# Table of computed maximum shift of a host atom, defect formation energy and outward shift of the neighbours for titanium vacancies

This table gives calculated values of the maximum shift of a host atom, defect formation energy and outward shift of the neighbours for 9 titanium vacancies. The calculations used SevenNet-0 and were carried out in SevenNet.

```
crystal   crystal structure                                      defect  max. shift of a host atom (Å)  defect formation energy (eV)  mean outward shift of neighbours (Å)
ZrTi3Si4                 Pm  Ti vacancy (site 2 of 3), cell of 31 atoms                           0.15                           2.7                                 -0.09
TiSi2                  Fddd                Ti vacancy, cell of 35 atoms                           0.12                           1.1                                 -0.04
TiAl2              I4_1/amd                Ti vacancy, cell of 23 atoms                           0.09                           1.8                                 -0.03
TiWC2                  R-3m                Ti vacancy, cell of 27 atoms                           0.07                           5.4                                  0.05
SrTiO3               I4/mcm                Ti vacancy, cell of 39 atoms                           0.16                          14.2                                  0.09
TiSiC2                 P3m1  Ti vacancy (site 2 of 4), cell of 47 atoms                           0.15                           7.2                                  0.15
Zr3TiC4               Pm-3m                Ti vacancy, cell of 31 atoms                           0.17                           7.3                                  0.17
TiO2               P4_2/mnm                Ti vacancy, cell of 23 atoms                           0.55                           4.8                                  0.21
TiC             zinc blende                Ti vacancy, cell of 53 atoms                           0.50                           6.9                                  0.50
```

As a rule, though with some deviations, the crystals whose outward shift of the neighbours is larger are also those whose maximum shift of a host atom is larger. One deviation concerns the Ti vacancy in TiWC2 and the Ti vacancy in ZrTi3Si4. The outward shift of the neighbours is larger for the Ti vacancy in TiWC2, at 0.05 Å against -0.09 Å, but the maximum shift of a host atom of the Ti vacancy in TiWC2, 0.07 Å, is smaller than that of the Ti vacancy in ZrTi3Si4, 0.15 Å. The outward shift of the neighbours ranges from -0.09 Å for the Ti vacancy in ZrTi3Si4 to 0.50 Å for the Ti vacancy in TiC. The 4 crystals that contain carbon have a mean outward shift of the neighbours of 0.22 Å, while the remaining crystals have a mean of 0.03 Å. The defect energies apply to neutral defects and are referenced to atoms exchanged with the pure elements.